### Computed density of states near the Fermi level and Fermi velocity of crystals of two elements

Calculations with AM05 in ABINIT 10.8.3 gave the density of states near the Fermi level and Fermi velocity shown here. The table contains 14 crystals of two elements. A prior relaxation with PBEsol provided the structures for these calculations. The mean atomic mass is not a result of the calculations. It follows from the formula.

| crystal | mean atomic mass (u) | DOS within 0.2 eV of the Fermi level (states/eV per atom) | mean Fermi velocity (×10⁵ m/s) |
|---|---|---|---|
| CePt (Cmcm) | 168 | 3.12 | 1.2 |
| InBi (Immm) | 162 | 0.44 | 11.5 |
| GePb (I-4m2) | 140 | 0.50 | 11.8 |
| InSb (Immm) | 118 | 0.40 | 12.3 |
| PtSi (CsCl type) | 112 | 0.33 | 9.8 |
| PtSi (zinc blende) | 112 | 0.40 | 9.6 |
| InPd3 (I4/mmm) | 109 | 0.44 | 6.0 |
| VPd3 (I4/mmm) | 93 | 0.85 | 2.9 |
| TiPd3 (I4/mmm) | 92 | 0.54 | 3.4 |
| LaS (rock salt) | 85 | 0.55 | 7.1 |
| HfCl2 (fluorite) | 83 | 1.27 | 2.1 |
| HfF2 (I4/mmm) | 72 | 0.54 | 3.7 |
| FeCo (CsCl type) | 57 | 0.80 | 3.6 |
| SiGe (I-4m2) | 50 | 0.36 | 13.2 |

In most cases, the crystal with the higher Fermi velocity has the lower density of states near the Fermi level. Some pairs break this pattern. GePb and PtSi (zinc blende) go against this tendency. GePb has the higher Fermi velocity of the two (11.8 ×10⁵ m/s against 9.6 ×10⁵ m/s). Yet its density of states near the Fermi level is higher (0.50 states/eV per atom against 0.40 states/eV per atom). Among these crystals, the Fermi velocity is highest for SiGe (13.2 ×10⁵ m/s). It is lowest for CePt (1.2 ×10⁵ m/s).